The following table gives transverse speed of sound, band gap and lattice parameter c for 8 crystals of space group Pbcn. These are calculated values, obtained with the unnamed code at the PBEsol level.

<table>
<tr><th>crystal</th><th>transverse speed of sound (km/s)</th><th>band gap (eV)</th><th>c (Å)</th></tr>
<tr><td>SnO2</td><td>3.42</td><td>1.3</td><td>5.2485</td></tr>
<tr><td>GeO2</td><td>4.61</td><td>1.9</td><td>4.7906</td></tr>
<tr><td>ZnTe2O5</td><td>2.33</td><td>2.3</td><td>5.9459</td></tr>
<tr><td>TiO2</td><td>4.49</td><td>2.7</td><td>4.8790</td></tr>
<tr><td>NbAlO4</td><td>4.78</td><td>2.8</td><td>4.7622</td></tr>
<tr><td>ZnF2</td><td>2.57</td><td>3.6</td><td>5.1493</td></tr>
<tr><td>SiO2</td><td>7.15</td><td>5.6</td><td>4.4959</td></tr>
<tr><td>MgF2</td><td>3.89</td><td>7.1</td><td>5.0652</td></tr>
</table>

The highest transverse speed of sound belongs to SiO2 (7.15 km/s) and the lowest to ZnTe2O5 (2.33 km/s). On the whole, crystals with a higher transverse speed of sound have a smaller lattice parameter c.

Compare SnO2 with ZnF2: transverse speed of sound 3.42 km/s against 2.57 km/s, lattice parameter c 5.2485 Å against 5.1493 Å. Here the higher transverse speed of sound comes with a larger lattice parameter c, contrary to the tendency. Down one group of the periodic table, the transverse speed of sound drops step by step: SiO2 7.15 km/s, GeO2 4.61 km/s, SnO2 3.42 km/s.